The table lists the maximum zone-centre phonon frequency without LO shift, volume per atom and net spin moment per atom of 6 crystals that contain platinum, calculated with LDA in the unnamed code.

| crystal | structure | max. phonon at Γ, no LO shift (cm⁻¹) | volume per atom (Å³) | net moment per atom (μB) |
|---|---|---|---|---|
| Mn4Co3Pt | P4/mmm | 317.73 | 11.5 | 2.04 |
| FeCo2Pt | C2/m | 270.55 | 11.6 | 1.50 |
| FePt | CsCl type | 170.36 | 13.2 | 1.65 |
| MnPtGe | P6_3/mmc | 244.18 | 13.9 | 1.03 |
| FePt3 | Cu3Au type | 200.80 | 14.0 | 0.98 |
| CrPt3 | Cu3Au type | 208.17 | 14.1 | 0.64 |

The net spin moment per atom tends to decrease as the volume per atom increases: crystals whose volume per atom is larger mostly have a smaller net spin moment per atom. An exception is FePt: its volume per atom is larger than that of FeCo2Pt (13.2 Å³ against 11.6 Å³), yet its net spin moment per atom is larger (1.65 μB against 1.50 μB). Of the crystals in the table, Mn4Co3Pt has the largest net spin moment per atom (2.04 μB) and CrPt3 the smallest net spin moment per atom (0.64 μB).